For 10 films that contain nitrogen, the table shows the surface energy, mean nearest-neighbour distance and density of states near the Fermi level. These were obtained from LDA calculations in CP2K 2026.2.

```
crystal       crystal structure    film  surface energy (J/m²)  mean nearest-neighbour distance (Å)  DOS within 0.2 eV of the Fermi level (states/eV per atom)
ScTiN2(010)                Pmmn   6.6 Å                    1.6                                 2.08                                                      0.301
ZrN(001)              rock salt  11.4 Å                    1.8                                 2.22                                                      0.340
TiN(110)              rock salt   9.0 Å                    3.3                                 2.02                                                      0.374
Ti5VN6(100)                C2/m  12.6 Å                    1.6                                 2.02                                                      0.443
VMoN2(10-10)              P-3m1   9.7 Å                    2.7                                 2.01                                                      0.493
VN(11-20)               WC type   9.5 Å                    4.0                                 1.97                                                      0.519
Ti4CN(100)                I-4m2   8.3 Å                    2.2                                 2.02                                                      0.562
V2CN(110)                P4/mmm  10.3 Å                    1.6                                 1.97                                                      0.655
ZrTiN(100)               Pmn2_1   4.8 Å                    2.7                                 2.00                                                      1.003
Ti2N(001)                rutile   6.0 Å                    3.2                                 1.95                                                      1.024
```

The density of states near the Fermi level is highest for Ti2N(001), with 1.024 states/eV per atom. It is lowest for ScTiN2(010), with 0.301 states/eV per atom. Most crystals with a larger mean nearest-neighbour distance have a lower density of states near the Fermi level. The rule is not strict. Compare Ti4CN(100) with VMoN2(10-10). The mean nearest-neighbour distance is larger for Ti4CN(100) (2.02 Å) than for VMoN2(10-10) (2.01 Å). Still, the density of states near the Fermi level of Ti4CN(100) is higher, at 0.562 states/eV per atom against 0.493 states/eV per atom.